# Crystals of space group Imma: mean nearest-neighbour distance and density

We calculated the mean nearest-neighbour distance and density of 14 crystals of space group Imma. The method was PBEsol, and the program was VASP. The mean atomic mass is derived from the formula of each crystal. It is not an output of the calculations.

| crystal | mean atomic mass (u) | mean nearest-neighbour distance (Å) | density (g/cm³) |
|---|---|---|---|
| MoSe3 | 83.2 | 2.4687 | 6.2 |
| SiGe4 | 63.7 | 2.4257 | 4.8 |
| BaSnO3 | 60.8 | 2.2066 | 7.2 |
| YAlO3 | 32.8 | 1.9546 | 5.4 |
| LiSbTe2 | 96.0 | 2.9896 | 5.8 |
| Li2BrCl | 32.3 | 2.5984 | 3.0 |
| ScAlO3 | 24.0 | 1.9147 | 4.2 |
| Pb2SeS | 131.4 | 2.9828 | 8.1 |
| HfTaRe | 181.9 | 2.8001 | 16.7 |
| Sn | 118.7 | 3.0204 | 7.3 |
| Cd3SiO | 76.3 | 2.4166 | 6.9 |
| FeNiB2 | 34.0 | 1.9338 | 7.3 |
| LaAlO3 | 42.8 | 2.0099 | 6.6 |
| TiIn | 81.3 | 2.8282 | 7.2 |

Of all crystals listed, Sn has the largest mean nearest-neighbour distance (3.0204 Å). ScAlO3 has the smallest mean nearest-neighbour distance (1.9147 Å). Crystals with a higher mean atomic mass tend to have a larger mean nearest-neighbour distance. The trend is not strict. The trend does not hold for BaSnO3 and Li2BrCl. BaSnO3 has a higher mean atomic mass than Li2BrCl (60.8 u and 32.3 u). Its mean nearest-neighbour distance of 2.2066 Å is still smaller than the 2.5984 Å of Li2BrCl.